Zirconium-doped crystals that contain aluminium: distance to the site's neighbours, substitution energy, change in volume per atom and density of states near the Fermi level

This memo covers 10 zirconium-doped crystals that contain aluminium. Their distance to the site's neighbours, substitution energy, change in volume per atom and density of states near the Fermi level were calculated with the unnamed code using PBEsol, and the results are tabulated below.

| crystal | crystal structure | defect | mean distance to neighbours (Å) | substitution energy (eV) | change in volume (%) | DOS within 0.4 eV of the Fermi level (states/eV per atom) |
|---|---|---|---|---|---|---|
| ScAl2 | cubic Laves | Zr-doped, cell of 24 atoms | 3.140 | -0.188 | -0.420 | 0.516 |
| CaAl2Ni3 | P6/mmm | Zr-doped, cell of 36 atoms | 3.066 | -0.148 | -1.372 | 0.496 |
| TiAl2 | I4_1/amd | Zr-doped, cell of 24 atoms | 2.860 | -0.120 | 1.788 | 0.445 |
| Ti3Al8W | Amm2 | Zr-doped, cell of 36 atoms | 2.855 | -0.123 | 1.263 | 0.514 |
| TiAl3 | Cu3Au type | Zr-doped, cell of 32 atoms | 2.843 | -0.305 | 1.259 | 0.540 |
| TaAl3 | I4/mmm | Zr-doped, cell of 36 atoms | 2.840 | -0.603 | 1.071 | 0.205 |
| TaNbAl6 | Cmmm | Zr-doped, −0.75% biaxial strain in the (010) plane, cell of 32 atoms | 2.831 | -0.090 | 0.690 | 0.195 |
| Ti3Mn8Al | P3m1 | Zr-doped, cell of 36 atoms | 2.815 | 0.357 | 1.163 | 1.141 |
| Ti3AlC2 | P6_3/mmc | Zr-doped, cell of 48 atoms | 2.181 | 0.431 | 1.105 | 0.324 |
| Ti3AlC | Pm-3m | Zr-doped, cell of 40 atoms | 2.178 | 0.427 | 1.199 | 0.658 |

The highest substitution energy belongs to Zr-doped Ti3AlC2 (0.431 eV) and the lowest to Zr-doped TaAl3 (-0.603 eV). On the whole, crystals with a larger distance to the site's neighbours have a lower substitution energy.

Compare Zr-doped CaAl2Ni3 with Zr-doped TaAl3: distance to the site's neighbours 3.066 Å against 2.840 Å, substitution energy -0.148 eV against -0.603 eV. Here the larger distance to the site's neighbours comes with a higher substitution energy, contrary to the tendency. For the 6 entries that contain titanium, the mean substitution energy is 0.111 eV. The remaining entries have a mean of -0.257 eV. The defects are neutral, and their energies are for atoms exchanged with the pure elements.